Table of volume per atom and density: crystals that contain arsenic

This table holds calculated volume per atom and density for 11 crystals that contain arsenic. The method is SevenNet-0, and the program is SevenNet. The mean atomic mass is derived from the formula alone.

| crystal | volume per atom (Å³) | mean atomic mass (u) | density (g/cm³) |
|---|---|---|---|
| In3BiAsP (Pm) | 31.767 | 109.9 | 5.74 |
| In3BiAsP (Imm2) | 31.662 | 109.9 | 5.76 |
| CaCd2As2 (P-3m1) | 25.012 | 82.9 | 5.51 |
| Al3AuAs2Se2 (P-4m2) | 24.299 | 73.2 | 5.00 |
| Al2Ga2InAs2P3 (Cm) | 22.819 | 55.1 | 4.01 |
| AlGa3AsP3 (R3m) | 21.473 | 50.5 | 3.91 |
| AlBAs2 (C2/m) | 17.871 | 46.9 | 4.36 |
| Co2SbAs (Cm) | 15.482 | 78.6 | 8.43 |
| Mn3Ni3AsP2 (P-6) | 11.941 | 53.1 | 7.38 |
| CaAs2H4O8 (P-1) | 11.598 | 21.5 | 3.07 |
| B4AsPN2 (Pm) | 9.051 | 22.1 | 4.06 |

- The volume per atom is mostly larger where the mean atomic mass is higher.
- Compare Co2SbAs with Al2Ga2InAs2P3. With 78.6 u, Co2SbAs has the higher mean atomic mass (against 55.1 u), yet its volume per atom of 15.482 Å³ is smaller than the 22.819 Å³ of Al2Ga2InAs2P3.
- The largest volume per atom belongs to In3BiAsP (Pm) (31.767 Å³), the smallest to B4AsPN2 (9.051 Å³).
- The 3 entries that contain indium average 28.749 Å³ in volume per atom, against 17.091 Å³ for all other entries.